Below are the maximum atomic spin moment and work function for 10 single layers, calculated with PBE as implemented in Quantum ESPRESSO. These calculations start from structures that had already been relaxed with PBEsol.

\begin{tabular}{lrr}
\hline
crystal & max. spin moment of an atom (μB) & work function (eV) \\
\hline
CrPbTe3 & 2.90 & 4.8 \\
TaCrTe4 & 2.59 & 4.5 \\
TiVTe4 & 1.21 & 4.7 \\
CrGeTe3 & 2.99 & 4.5 \\
IrMoS4 & 0.61 & 4.8 \\
ReW2MoSe4S4 & 0.31 & 3.8 \\
NiO & 0.71 & 4.8 \\
TaCrSe4 & 2.39 & 5.0 \\
TaCrS4 & 2.31 & 5.6 \\
VCrCl6 & 2.66 & 5.8 \\
\hline
\end{tabular}

Of all the entries, VCrCl6 shows the largest work function (5.8 eV) and ReW2MoSe4S4 the smallest (3.8 eV). Comparing the work function with the maximum atomic spin moment row by row, no consistent pattern shows up.